### Calculated minimum direct gaps of crystals that contain lead

Calculated values of minimum direct gaps for 9 crystals that contain lead follow. Method: PW91. Program: Quantum ESPRESSO. Structures: relaxed with PBE before these calculations. The column of mean atomic mass comes from the chemical formula alone.

```
crystal              mean atomic mass (u)  minimum direct gap (eV)
PbS (rock salt)                       120                      0.5
CdPb6Te5Se2 (R3m)                     154                      1.1
PtPbBr6 (R-3m)                        110                      1.2
CdPbS2 (R3m)                           96                      1.5
PtPbF6 (R-3m)                          65                      2.0
HfTiPb2O6 (P4mm)                       74                      2.2
Rb2SrPbBr6 (P2_1/c)                    95                      2.6
PbCl2 (rutile)                         93                      3.2
PbBPF10 (P-62m)                        34                      6.0
```

In most cases, the minimum direct gap is smaller where the mean atomic mass is higher. Rb2SrPbBr6 has a higher mean atomic mass than PtPbF6 (95 u against 65 u). Its minimum direct gap is nevertheless larger: 2.6 eV against 2.0 eV.